The table below lists change in volume per atom and distance to the site's neighbours for 15 point defects in crystals that contain fluorine. All values were calculated with PBEsol in the unnamed plane-wave code.

\begin{tabular}{lrrrr}
\hline
crystal & crystal structure & defect & change in volume (\%) & mean distance to neighbours (Å) \\
\hline
BaMgF4 & Cmc2\_1 & 6.25\% Cl & 5.966 & 2.3482 \\
Ba2CuO2F & R-3m & Ni-doped, cell of 42 atoms & -0.206 & 1.7498 \\
LuSc2F9 & Cmmm & Al-doped, cell of 24 atoms & -5.741 & 1.8466 \\
CrF2 & P2\_1/c & 12.5\% O, −1.2\% biaxial strain in the (100) plane & -7.890 & 1.9016 \\
ZnF2 & Pbcn & 25\% Cu & -0.546 & 2.0328 \\
MnNiF4 & Cmmm & Cu-doped, cell of 24 atoms & 0.017 & 2.0891 \\
RbMgF3 & cubic perovskite & 12.5\% Sr & 1.773 & 2.7518 \\
NiF2 & rutile & Se-doped, −0.8\% biaxial strain in the (001) plane, cell of 24 atoms & 2.608 & 2.2021 \\
NaLiCr2F8 & Immm & Co-doped, cell of 36 atoms & -0.134 & 1.9946 \\
Sr2Ti2Sb2OF2 & I4/mmm & Sn-doped, cell of 36 atoms & 0.292 & 2.8795 \\
Ta2F & Fmmm & C-doped, cell of 36 atoms & -0.163 & 2.0602 \\
Ag3SO4F & P-43m & Cd-doped, cell of 36 atoms & 0.815 & 2.3191 \\
CaF2 & fluorite & 6.25\% K & 1.985 & 2.5527 \\
AgBF5 & P4/n & 10\% O & -2.133 & 1.9624 \\
ZrTiF6 & Fm-3m & Hf-doped, cell of 32 atoms & 0.085 & 2.0123 \\
\hline
\end{tabular}

The change in volume per atom of BaMgF4 with 6.25% Cl is the largest here, 5.966 %. The change in volume per atom of CrF2 with 12.5% O is the smallest, -7.890 %. Crystals with a larger distance to the site's neighbours mostly have a larger change in volume per atom as well. It is a tendency, not a strict rule. Compare Sn-doped Sr2Ti2Sb2OF2 with Se-doped NiF2. Sn-doped Sr2Ti2Sb2OF2 has the larger distance to the site's neighbours of the two, 2.8795 Å against 2.2021 Å. Its change in volume per atom is still smaller, 0.292 % against 2.608 %. A further case is CrF2 with 12.5% O next to Ni-doped Ba2CuO2F. The distance to the site's neighbours is 1.9016 Å for CrF2 with 12.5% O and 1.7498 Å for Ni-doped Ba2CuO2F, which makes it larger for CrF2 with 12.5% O. The change in volume per atom of CrF2 with 12.5% O, at -7.890 %, is still smaller than that of Ni-doped Ba2CuO2F, at -0.206 %.